Band gap and electron affinity in a set of films that contain tellurium

This brief collects calculated values of band gap and electron affinity for 14 films that contain tellurium. All calculations were done with PBE+D3(BJ) in GPAW 26.7.0. The structures used here come from an earlier relaxation with PBEsol.

| crystal | crystal structure | film | band gap (eV) | electron affinity (eV) |
|---|---|---|---|---|
| HgTe(10-10) | P3_121 | 10.4 Å | 0.42 | 4.4 |
| NaSbTe2(11-20) | R-3m | 10.9 Å | 0.55 | 4.0 |
| Sb4Te5Se(010) | C2/m | 8.5 Å | 0.62 | 3.9 |
| LiSbTe2(11-20) | R-3m | 8.5 Å | 0.67 | 3.8 |
| GaAgTeSe(11-20) | P3m1 | 9.6 Å | 0.83 | 4.4 |
| In2Te5(100) | I4/m | 12.0 Å | 0.93 | 4.2 |
| LiInTe2(11-20) | P3m1 | 9.0 Å | 1.14 | 4.4 |
| CdTe(10-10) | wurtzite | 7.9 Å | 1.44 | 3.8 |
| MgZnHgTe3(11-20) | P3m1 | 9.0 Å | 1.53 | 3.8 |
| AgInTe2(11-20) | R3m | 4.6 Å | 1.61 | 3.7 |
| Zn2TeSe(10-10) | – | 7 Å, Se at the surface | 1.89 | 3.8 |
| MgCdTe2(110) | I-42d | 9.1 Å | 2.03 | 3.6 |
| MgZnTe2(11-20) | P3m1 | 8.8 Å | 2.30 | 3.3 |
| MgTe(11-20) | wurtzite | 11.4 Å | 2.71 | 3.2 |

The 4 crystals that contain magnesium have a mean electron affinity of 3.5 eV, while the others have a mean of 4.0 eV. In most cases, a crystal whose electron affinity is larger has a smaller band gap. Compare LiInTe2(11-20) with Sb4Te5Se(010): the electron affinity is 4.4 eV for LiInTe2(11-20) and 3.9 eV for Sb4Te5Se(010), so LiInTe2(11-20) has the larger electron affinity. Its band gap, however, is larger, 1.14 eV against 0.62 eV.